**Calculated band gaps of crystals of space group R3**

Using PBE in SIESTA, band gaps were calculated for 10 crystals of space group R3, and the table gives the results. The crystal structures were relaxed beforehand with another method, r2SCAN. The mean atomic mass needs no calculation of the crystal, since the formula fixes it. Compared with measurement, band gaps from PBE are usually too small.

| crystal | mean atomic mass (u) | band gap (eV) |
|---|---|---|
| Y3AlO6 | 38.97 | 4.65 |
| MgZrCdGeO6 | 39.66 | 3.13 |
| MgCdSiGeO6 | 33.34 | 2.69 |
| AlIn3O6 | 46.74 | 1.77 |
| Cd2SiSnO6 | 46.76 | 1.68 |
| LaScFeBiO6 | 54.47 | 0.96 |
| Al3Pd4Ge | 72.41 | 0.00 |
| Al3GaPd4 | 72.04 | 0.00 |
| Al3Pd4Sn | 78.17 | 0.00 |
| Al3Pd4Pb | 89.23 | 0.00 |

A mean band gap of 2.48 eV belongs to the 6 crystals that contain oxygen. For the remaining crystals it is 0.00 eV. The mean atomic mass and the band gap tend to move in opposite directions: a crystal whose mean atomic mass is higher usually has a smaller band gap. Compare Y3AlO6 with MgCdSiGeO6: Y3AlO6 has the higher mean atomic mass, 38.97 u against 33.34 u, and still its band gap (4.65 eV) is larger than that of MgCdSiGeO6 (2.69 eV).